Films that contain magnesium: band gap and ionisation energy

The table lists the band gap and ionisation energy of 12 films that contain magnesium, calculated with PBEsol in VASP.

```
crystal            crystal structure    film  band gap (eV)  ionisation energy (eV)
Mg2Sn(111)              antifluorite   3.9 Å           0.38                    3.71
MgHg2Te3(100)                  I-4m2   9.2 Å           1.01                    5.20
MgZnO2(001)                 I4_1/amd   8.5 Å           1.35                    4.54
MgZn2CdTe4(010)                   Cm   8.8 Å           1.85                    5.39
MgSe(001)                  rock salt  16.3 Å           1.85                    5.29
MgCdTe2(110)                   I-42d   9.1 Å           1.98                    5.61
MgZnTe2(11-20)                  P3m1   8.8 Å           2.24                    5.62
MgZn3Cd2S6(10-10)               P31m  11.7 Å           2.25                    6.18
Mg4ZnO5(110)                    I4/m  18.9 Å           2.52                    4.77
MgZnSe2(11-20)                   R3m   4.1 Å           2.73                    6.11
MgH2(100)                     rutile  11.2 Å           3.05                    5.97
BaMgC2O6(11-20)                 R-3m   7.5 Å           3.83                    6.51
```

- The band gap ranges from 0.38 eV for Mg2Sn(111) to 3.83 eV for BaMgC2O6(11-20).
- In most pairs of crystals, the one with the larger band gap also has the higher ionisation energy.
- Mg4ZnO5(110) goes against this: its band gap is larger than that of MgZn2CdTe4(010) (2.52 eV against 1.85 eV), yet its ionisation energy is lower (4.77 eV against 5.39 eV).